Computed ionisation energy and electron affinity of films that contain aluminium

The data cover 12 films that contain aluminium. Their ionisation energy and electron affinity were computed in Quantum ESPRESSO 7.5 at the PBEsol level.

```
crystal           crystal structure                   film  ionisation energy (eV)  electron affinity (eV)
AlBSbAs(11-20)                 P3m1                  7.5 Å                    4.54                     4.3
Y2ScAlN4(11-20)                 R3m                  4.9 Å                    3.31                     3.0
AlGaIn2O6(11-20)                R-3                 10.5 Å                    6.64                     5.2
AlIn3P4(11-20)                 P3m1                  8.1 Å                    5.51                     3.8
AlInAsP(11-20)                  R3m                  6.1 Å                    5.30                     4.9
Al2InAsP2(11-20)               P3m1                  6.0 Å                    5.40                     5.0
Al2AsP(110)                       –  8 Å, P at the surface                    5.55                     4.4
Al4GaSb4P(11-20)                R3m                  8.5 Å                    4.94                     4.2
Al2O3(100)                     C2/m                  5.7 Å                    7.03                     2.8
AlIn2Cu3O6(100)                C2/m                  7.0 Å                    5.64                     5.5
GaAlN2(100)                  Pca2_1                 10.9 Å                    5.74                     3.5
AlGa3AsP3(11-20)                R3m                  3.9 Å                    5.61                     3.8
```

The largest value of the electron affinity is 5.5 eV, for AlIn2Cu3O6(100). The smallest is 2.8 eV, for Al2O3(100). No clear link between the ionisation energy and the electron affinity appears in these data. For the 5 crystals that contain indium, the electron affinity averages 4.9 eV. For all others it averages 3.7 eV. AlIn2Cu3O6(100) and GaAlN2(100) agree closely in ionisation energy, with 5.64 eV and 5.74 eV. They differ clearly in electron affinity, with 5.5 eV and 3.5 eV.